### The minimum optical phonon frequency and shear modulus of crystals of space group Pmn2_1

The table below lists the minimum optical phonon frequency and shear modulus of 8 crystals of space group Pmn2_1, all calculated with PET-OMAD-S in UPET.

```json
[
  {"crystal": "HfNbB2", "min. optical phonon at Γ (cm⁻¹)": 145.9, "shear modulus (GPa)": 156.1},
  {"crystal": "ScVB2", "min. optical phonon at Γ (cm⁻¹)": 243.7, "shear modulus (GPa)": 148.9},
  {"crystal": "Hf2TiNbN4", "min. optical phonon at Γ (cm⁻¹)": 92.9, "shear modulus (GPa)": 141.8},
  {"crystal": "HfTiN", "min. optical phonon at Γ (cm⁻¹)": 111.4, "shear modulus (GPa)": 110.0},
  {"crystal": "ZrHfSi2", "min. optical phonon at Γ (cm⁻¹)": 112.3, "shear modulus (GPa)": 88.4},
  {"crystal": "RuTeSe", "min. optical phonon at Γ (cm⁻¹)": 102.2, "shear modulus (GPa)": 60.7},
  {"crystal": "TiPdSi2", "min. optical phonon at Γ (cm⁻¹)": 96.8, "shear modulus (GPa)": 50.0},
  {"crystal": "LiCuI2", "min. optical phonon at Γ (cm⁻¹)": 30.1, "shear modulus (GPa)": 8.8}
]
```

As a rule, though not without exceptions, the crystals whose shear modulus is higher are also those whose minimum optical phonon frequency is higher. Not every pair follows this rule. With 141.8 GPa against 88.4 GPa, Hf2TiNbN4 has a higher shear modulus than ZrHfSi2, but its minimum optical phonon frequency is lower: 92.9 cm⁻¹ compared with 112.3 cm⁻¹. Of the crystals listed, 4 contain hafnium. Their mean shear modulus is 124.1 GPa, while the mean for all others is 67.1 GPa.